The table lists 7 crystals that contain germanium. For each, the elastic constant C44, formation energy and Debye temperature come from MACE-MPA-0 calculations run in MACE.

```
crystal                    C44 (GPa)  formation energy (eV/atom)  elastic Debye temperature (K)
Ge2Sn5Pb3 (R3m)                 7.99                       0.172                            121
Ga2Ge (I4/mcm)                  8.32                       0.100                            133
Ge4Se3S (Pm-3m)                18.98                      -0.211                            299
Ge2SnTeSe2 (P3m1)              13.75                      -0.247                            170
Ni7Si2Ge2 (P3m1)               37.40                      -0.337                            369
GeSiO3 (cubic perovskite)     181.34                      -1.816                            737
CaGeO3 (cubic perovskite)     136.51                      -2.329                            722
```

In most cases, the crystal with the higher formation energy has the lower Debye temperature. Compare Ge4Se3S with Ge2SnTeSe2: formation energy -0.211 eV/atom against -0.247 eV/atom, Debye temperature 299 K against 170 K. The formation energy of Ge4Se3S is higher, and still its Debye temperature is higher.